# Calculated minimum direct gaps of crystals of space group Pm that contain nitrogen

The table below lists the minimum direct gaps of 15 crystals of space group Pm that contain nitrogen, as calculated with PBE0@PBE in GPAW. The structures used here were relaxed beforehand with PBE, a separate method from the one used for the properties. The mean atomic mass is taken from the chemical formula and does not depend on the calculations.

| crystal | minimum direct gap (eV) | mean atomic mass (u) |
|---|---|---|
| AlGa3In4N8 | 2.0 | 50.5 |
| Hf2GeN4 | 3.3 | 69.4 |
| YAl2InN4 | 3.3 | 39.2 |
| Si5PbN8 | 3.6 | 32.8 |
| Zr3Si3N8 | 3.8 | 33.6 |
| Hf3Si3N8 | 4.0 | 52.3 |
| Ga3AlN4 | 4.1 | 36.5 |
| ZrSi2N4 | 4.3 | 29.1 |
| HfSi2N4 | 4.5 | 41.5 |
| ZrSi4GeN8 | 4.7 | 27.7 |
| ZrSi5N8 | 4.8 | 24.6 |
| Si4GeSnN8 | 4.9 | 29.7 |
| GaAl3N4 | 5.4 | 25.8 |
| Si3Ge3N8 | 5.4 | 29.6 |
| Si5GeN8 | 6.3 | 23.2 |

Of the crystals in the table, Si5GeN8 has the largest minimum direct gap, at 6.3 eV, and AlGa3In4N8 the smallest minimum direct gap, at 2.0 eV. The two properties tend to move in opposite directions: where the mean atomic mass is higher, the minimum direct gap is usually smaller. One exception is HfSi2N4 compared with Si5PbN8. Although the mean atomic mass of HfSi2N4 is higher, at 41.5 u against 32.8 u, its minimum direct gap of 4.5 eV is larger than the 3.6 eV of Si5PbN8.